Crystals that contain germanium: densities of states near the Fermi level

Below you will find 18 crystals that contain germanium. Their densities of states near the Fermi level were computed with AM05 in SIESTA. All structures used here were first relaxed with PBE. We list the mean atomic mass for reference. It is obtained from the formula alone.

```
crystal	structure	DOS within 0.2 eV of the Fermi level (states/eV per atom)	mean atomic mass (u)
GePb	zinc blende	0.18	140
Hf3Ge2	P6_3/mmc	0.70	136
Pd3GePb2	R-3m	0.50	134
Pt2SiGe	Pmn2_1	0.24	123
GePb3C2	P3m1	0.22	120
Pd3Pt3Si2Ge	P-6	0.20	115
PdPtGe2	Pmn2_1	0.28	112
MnPtGe	P6_3/mmc	0.65	108
Ge2Sn	P-3m1	0.15	88
NiPdGe	P3m1	0.51	79
GeSn3C2	P3m1	0.25	75
HfTiSi2Ge2	F222	0.35	71
Ti3CoPd2Ge3	Amm2	0.76	70
MnCo2Ge	Heusler	0.34	61
Ni3PdSi2Ge2	Pm	0.30	60
CoNiSiGe	Pmc2_1	0.37	55
CoNiSiGe	Pmn2_1	0.38	55
Si3GeC2	P3m1	0.25	30
```

Sorting by density of states near the Fermi level does not bring any clear order into mean atomic mass for this set. The density of states near the Fermi level ranges from 0.15 states/eV per atom for Ge2Sn up to 0.76 states/eV per atom for Ti3CoPd2Ge3.